Calculated bulk modulus and shear modulus of crystals that contain lithium

The table lists bulk modulus and shear modulus for 15 crystals that contain lithium. All values were calculated with PET-OMAD-S in UPET.

| crystal | bulk modulus (GPa) | shear modulus (GPa) |
|---|---|---|
| Li3NbTe2S2 (Cmm2) | 10.0 | 4.4 |
| Li2HgI4 (P-42m) | 11.2 | 4.5 |
| Li2HgSiSe4 (Ama2) | 34.0 | 12.2 |
| Li2GaPb (P4/mmm) | 34.4 | 17.2 |
| LiGa2AgTe4 (I-4) | 36.2 | 15.3 |
| Li3Au (Fm-3m) | 36.9 | 12.1 |
| LiAgS2 (Pnnm) | 40.1 | 16.3 |
| NaLiS (half-Heusler) | 43.8 | 11.6 |
| LiLaSi (P6_3/mmc) | 53.1 | 32.7 |
| LiCu (P4/mmm) | 57.1 | 15.5 |
| LiIn2Ir (Heusler) | 109.8 | 37.9 |
| LiZnPt2 (P4/mmm) | 149.3 | 57.7 |
| LiNbO2 (P6_3/mmc) | 153.6 | 106.3 |
| LiCoO2 (R-3m) | 155.5 | 89.4 |
| LiTa2Mo (Heusler) | 168.3 | 55.7 |

- Sorted by shear modulus, the crystals show a mostly rising bulk modulus. A crystal with a higher shear modulus usually has a higher bulk modulus.
- Compare Li2GaPb and NaLiS. For Li2GaPb, the shear modulus is 17.2 GPa, for NaLiS it is 11.6 GPa. So the shear modulus of Li2GaPb is higher. But the bulk modulus of Li2GaPb, 34.4 GPa, is lower than that of NaLiS, 43.8 GPa.
- For the 3 crystals that contain sulfur, the bulk modulus averages 31.3 GPa. For the remaining crystals it averages 83.3 GPa.